We calculate shear modulus and bulk modulus for 15 crystals of space group F-43m with MACE-MPA-0, using MACE 0.3.16, and list them below.

```json
[
  {"crystal": "Zr4CuAuSe8", "shear modulus (GPa)": 13.4, "bulk modulus (GPa)": 68.62},
  {"crystal": "CrCoCuPb", "shear modulus (GPa)": 19.4, "bulk modulus (GPa)": 106.96},
  {"crystal": "GeSnPb8C6", "shear modulus (GPa)": 23.3, "bulk modulus (GPa)": 63.31},
  {"crystal": "TaAlCuAg", "shear modulus (GPa)": 27.0, "bulk modulus (GPa)": 152.23},
  {"crystal": "InMo4Se8", "shear modulus (GPa)": 32.1, "bulk modulus (GPa)": 74.60},
  {"crystal": "MgTi4MnO8", "shear modulus (GPa)": 33.0, "bulk modulus (GPa)": 157.33},
  {"crystal": "YTaMo4", "shear modulus (GPa)": 50.9, "bulk modulus (GPa)": 170.60},
  {"crystal": "ZnGa4CdO8", "shear modulus (GPa)": 60.2, "bulk modulus (GPa)": 157.97},
  {"crystal": "TiNiWMo", "shear modulus (GPa)": 62.9, "bulk modulus (GPa)": 214.70},
  {"crystal": "Mn2FeGe", "shear modulus (GPa)": 70.4, "bulk modulus (GPa)": 137.75},
  {"crystal": "YTaW4", "shear modulus (GPa)": 71.5, "bulk modulus (GPa)": 222.35},
  {"crystal": "TiNi4SiO8", "shear modulus (GPa)": 75.3, "bulk modulus (GPa)": 173.81},
  {"crystal": "AlCo4W", "shear modulus (GPa)": 83.8, "bulk modulus (GPa)": 215.46},
  {"crystal": "ScTiIr6B", "shear modulus (GPa)": 134.9, "bulk modulus (GPa)": 283.06},
  {"crystal": "ScNbIr6B", "shear modulus (GPa)": 135.5, "bulk modulus (GPa)": 299.21}
]
```

- The shear modulus ranges from 13.4 GPa for Zr4CuAuSe8 to 135.5 GPa for ScNbIr6B.
- Sorting by bulk modulus roughly sorts by shear modulus too: the higher the bulk modulus, the higher the shear modulus, on the whole.
- Exceptions exist, among them YTaMo4 and Mn2FeGe. The bulk modulus of YTaMo4 is higher (170.60 GPa versus 137.75 GPa), while its shear modulus is lower (50.9 GPa versus 70.4 GPa).
- The 3 crystals that contain copper have a mean shear modulus of 19.9 GPa, the rest 69.5 GPa.